Computed lattice parameter a and formation energy of crystals of space group Cmcm that contain tellurium

Listed below are the lattice parameter a and formation energy of 6 crystals of space group Cmcm that contain tellurium. The values were calculated with VASP at the PBE+D3(BJ) level.

| crystal | a (Å) | formation energy (eV/atom) |
|---|---|---|
| CeTe3 | 4.362 | -0.982 |
| ZrTe5 | 3.976 | -0.475 |
| LaTe3 | 4.382 | -1.112 |
| YTe3 | 4.301 | -0.977 |
| HfTe5 | 3.962 | -0.417 |
| SnTe5 | 4.193 | 0.051 |

The largest lattice parameter a is found for LaTe3 (4.382 Å), the smallest for HfTe5 (3.962 Å). Crystals with a larger lattice parameter a tend to show a lower formation energy. One counterexample is found in SnTe5, whose lattice parameter a is larger than that of ZrTe5 (4.193 Å against 3.976 Å) while its formation energy is higher (0.051 eV/atom against -0.475 eV/atom).